The table below lists band gap, volume per atom and formation energy for 11 crystals of four elements. All values were calculated at the r2SCAN+D3(BJ) level with VASP.

```
crystal,structure,band gap (eV),volume per atom (Å³),formation energy (eV/atom)
Sr2FeClO3,P4/nmm,0.0,15.68,-2.67
NaAg2PS4,I-42m,2.1,21.81,-0.58
Ti2TeSe2S,P3m1,0.0,22.80,-1.12
TaWTe2Se2,P3m1,0.0,23.82,-0.47
ZrHfSe2S2,Cm,0.9,23.86,-1.72
ZrTi2Sn2Se10,C2/m,0.3,24.61,-0.98
GaIn3Se2S2,P3m1,1.1,26.75,-0.70
GaInTeSe,P-6m2,0.7,30.04,-0.54
In4Te2SeS,Cm,0.6,31.92,-0.54
BiSbTe2Se,P2_1/m,0.4,32.01,-0.27
In2BiSbTe6,Pm,0.2,32.66,-0.29
```

In general, the volume per atom is larger where the formation energy is higher. The relation is a tendency, not a rule. NaAg2PS4 and ZrHfSe2S2 do not follow this tendency. NaAg2PS4 has the higher formation energy (-0.58 eV/atom against -1.72 eV/atom), but its volume per atom (21.81 Å³) is smaller than that of ZrHfSe2S2 (23.86 Å³). A further exception is TaWTe2Se2. Its formation energy is higher than that of GaIn3Se2S2 (-0.47 eV/atom against -0.70 eV/atom), yet its volume per atom is smaller (23.82 Å³ against 26.75 Å³). At the upper end of the formation energy range is BiSbTe2Se with -0.27 eV/atom. At the lower end is Sr2FeClO3 with -2.67 eV/atom.